### Band gaps of crystals of space group I-42m

Here we look at 9 crystals of space group I-42m. Their band gaps were calculated in GPAW 26.7.0 with LDA, and the table below shows the results. The column with the mean atomic mass is derived from the formula and does not come from the calculations.

| crystal | mean atomic mass (u) | band gap (eV) |
|---|---|---|
| Cu3AsSe4 | 72.7 | 0.00 |
| Ag2HgSiTe4 | 119.4 | 0.00 |
| AlGaIn2Sb4 | 101.7 | 0.19 |
| AlIn3Sb4 | 107.3 | 0.18 |
| AlGa3Sb4 | 90.4 | 0.38 |
| GaAl3N4 | 25.8 | 3.35 |
| KLaZr2O6 | 45.6 | 3.82 |
| Mg2AlCuTe4 | 81.2 | 1.49 |
| Na4Mg3ZnAs4 | 44.2 | 0.89 |

There is a general tendency in the table for the mean atomic mass to decrease as the band gap increases. Contrary to this tendency, AlGaIn2Sb4 has a larger band gap than Cu3AsSe4 (0.19 eV against 0.00 eV), while its mean atomic mass is higher (101.7 u against 72.7 u). Band gaps calculated with LDA are usually smaller than measured ones.